# Calculated Debye temperature, Young's modulus, longitudinal speed of sound and density of crystals that contain titanium

Calculations with PBE in VASP supply the Debye temperature, Young's modulus, longitudinal speed of sound and density of 10 crystals that contain titanium, and these values make up the table below.

```
crystal     structure  elastic Debye temperature (K)  Young's modulus (GPa)  longitudinal speed of sound (km/s)  density (g/cm³)
Ti3PtS8          R-3m                          302.9                  63.99                                4.32              4.1
CaTiTeO2         P3m1                          322.7                  80.24                                5.04              4.9
Ti2N2O         I4/mmm                          509.4                 121.19                                8.37              3.2
TiAl           P4/mmm                          557.7                 173.90                                7.35              3.8
TiCo        CsCl type                          446.5                 177.36                                6.14              6.7
Ti2Si3C5          R3m                          729.9                 220.88                                9.31              3.4
Ba3Zr2TiO9      P-3m1                          537.1                 235.60                                6.79              6.1
Sr2TiSnO6      P4/mmm                          581.9                 238.25                                7.13              5.6
Sc2Ti2O7        Fd-3m                          717.1                 243.08                                8.79              4.1
TiN         rock salt                          907.7                 456.60                                9.87              5.4
```

A higher Debye temperature is generally accompanied by a higher Young's modulus in this table. One exception is Ti2Si3C5. Its Debye temperature of 729.9 K exceeds the 581.9 K of Sr2TiSnO6, while its Young's modulus, at 220.88 GPa, is lower than that of Sr2TiSnO6, at 238.25 GPa. The highest Young's modulus in the table belongs to TiN (456.60 GPa), the lowest to Ti3PtS8 (63.99 GPa).